Using VASP with G0W0@PBEsol, band gaps were computed for 7 crystals that contain phosphorus, and these values make up the table below. These values were computed on structures relaxed beforehand with PBEsol. Keep in mind that the mean atomic mass follows from the formula alone.

| crystal | structure | mean atomic mass (u) | band gap (eV) |
|---|---|---|---|
| Al4As3P | P-43m | 45 | 1.844 |
| AlGa3As2P2 | P-4m2 | 56 | 1.802 |
| Ga2AsP | Pmn2_1 | 61 | 1.781 |
| GaInP2 | Cm | 62 | 1.723 |
| CaZn2P2 | P-3m1 | 47 | 1.539 |
| GaBSbP | P3m1 | 58 | 1.226 |
| B2SbP | P-4m2 | 44 | 1.115 |

If the crystals are sorted by mean atomic mass, the band gap column does not follow in any clear way.